The volume per atom, formation energy and band gap of 16 crystals that contain germanium were calculated with MS-PBEl in VASP, and the results are collected in the following table.

| crystal | volume per atom (Å³) | formation energy (eV/atom) | band gap (eV) |
|---|---|---|---|
| TiGeO4 (I-4m2) | 11.25 | -2.2818 | 2.8 |
| HfGe2N4 (I-42d) | 11.77 | -0.3973 | 2.7 |
| Ge3N4 (I-43d) | 11.34 | 0.0543 | 2.1 |
| AgGeBO4 (I-4) | 12.22 | -1.4940 | 2.0 |
| Hf2GeN4 (I-42d) | 12.73 | -0.9668 | 1.9 |
| HfGe5N8 (I-4) | 12.04 | -0.1385 | 1.6 |
| Nb2Co2SiGe (P-4m2) | 14.82 | -0.5869 | 1.1 |
| AuGe4 (Ccce) | 18.70 | 0.0886 | 0.0 |
| W2Si3Ge (Amm2) | 13.80 | -0.1903 | 0.0 |
| Ta2Si3Ge (Amm2) | 14.88 | -0.2992 | 0.0 |
| TaWSi2Ge2 (Cmmm) | 14.69 | -0.2018 | 0.0 |
| Mo2Si3Ge (Amm2) | 13.78 | -0.3676 | 0.0 |
| WMoSi2Ge2 (Cmmm) | 14.19 | -0.2114 | 0.0 |
| Hf3TaSiGe (Aem2) | 17.95 | -0.6441 | 0.0 |
| Cd4Ge3SnAs8 (C2) | 26.50 | -0.0933 | 0.0 |
| Cd4GeSn3As8 (C2) | 28.05 | -0.1104 | 0.0 |

The largest volume per atom in the table belongs to Cd4GeSn3As8 (28.05 Å³), the smallest volume per atom to TiGeO4 (11.25 Å³). Volume per atom and band gap are negatively correlated in this set: crystals whose volume per atom is larger mostly have a smaller band gap. Compared with Mo2Si3Ge, Nb2Co2SiGe combines a larger volume per atom (14.82 Å³ versus 13.78 Å³) with a larger band gap (1.1 eV versus 0.0 eV), contrary to the tendency stated above. The mean volume per atom is 11.97 Å³ for the 4 crystals that contain nitrogen and 16.74 Å³ for all other crystals in the table.